On the longitudinal speed of sound, density and shear modulus of crystals of space group R-3

Listed below are the longitudinal speed of sound, density and shear modulus of 19 crystals of space group R-3, each of them calculated at the PBEsol level with the unnamed code.

```
crystal    longitudinal speed of sound (km/s)  density (g/cm³)  shear modulus (GPa)
Y2ZnNiO6                                 6.04            6.238                49.96
MgTiSe3                                  4.60            4.742                27.17
CoPtCl6                                  3.96            4.865                26.47
LiTa2CuO6                                5.97            8.165                74.07
AlGa8Ni6                                 5.66            7.694                77.11
In2O3                                    5.55            6.837                59.83
MgSnSe3                                  4.08            5.191                21.18
Sc2O3                                    8.34            3.775                84.08
Al3GaO6                                  8.93            4.388               118.08
Ga2O3                                    6.90            6.118                86.64
La2HfPbO6                                4.45            7.892                45.16
GaInS3                                   5.15            4.685                28.53
MgSnO3                                   6.75            5.590                77.91
Al2O3                                    9.94            3.764               130.95
La2TiPbO6                                4.73            7.089                41.85
MgGeSe3                                  4.24            4.987                21.38
NbGaF6                                   1.14            2.573                 1.05
Ni3PtAs8                                 5.29            8.340                72.10
La2MnCdO6                                5.21            7.088                35.11
```

In most cases, a crystal whose longitudinal speed of sound is higher than that of another also has the higher shear modulus of the two, though some pairs depart from this pattern. GaInS3 runs against this tendency: its longitudinal speed of sound of 5.15 km/s is higher than that of La2HfPbO6 (4.45 km/s), yet its shear modulus, 28.53 GPa, is lower than the 45.16 GPa found for La2HfPbO6. For the 3 crystals that contain aluminium, the shear modulus averages 108.71 GPa, whereas for the remaining crystals it averages 47.03 GPa.